This table gathers mean nearest-neighbour distance and formation energy for 10 crystals that contain lithium. All of them came from PET-MAD-S 1.6+D3(BJ) calculations run in UPET.

\begin{tabular}{lrr}
\hline
crystal & mean nearest-neighbour distance (Å) & formation energy (eV/atom) \\
\hline
LiGa2AgTe4 (I-4) & 2.652 & -0.5412 \\
Li2BrCl (Fd-3m) & 2.602 & -2.0222 \\
LiZnAs (half-Heusler) & 2.533 & -0.6508 \\
LiSbS2 (C2/c) & 2.498 & -0.8664 \\
NaLiIn4Ag2S8 (C2) & 2.479 & -0.8876 \\
LiGaTeS (R3m) & 2.352 & -0.9713 \\
LiAsCl6 (R-3) & 2.309 & -0.9666 \\
Li4AgF5 (C2/m) & 1.986 & -2.7622 \\
CaLiAlF6 (P-31c) & 1.879 & -3.9055 \\
LiAsF6 (R-3) & 1.774 & -2.6152 \\
\hline
\end{tabular}

The largest mean nearest-neighbour distance belonged to LiGa2AgTe4 (2.652 Å), the smallest to LiAsF6 (1.774 Å). The formation energy and the mean nearest-neighbour distance tended to go up together in this table. One exception was NaLiIn4Ag2S8 compared with Li2BrCl. Its formation energy was higher, at -0.8876 eV/atom versus -2.0222 eV/atom, but its mean nearest-neighbour distance, at 2.479 Å, was smaller than the 2.602 Å of Li2BrCl.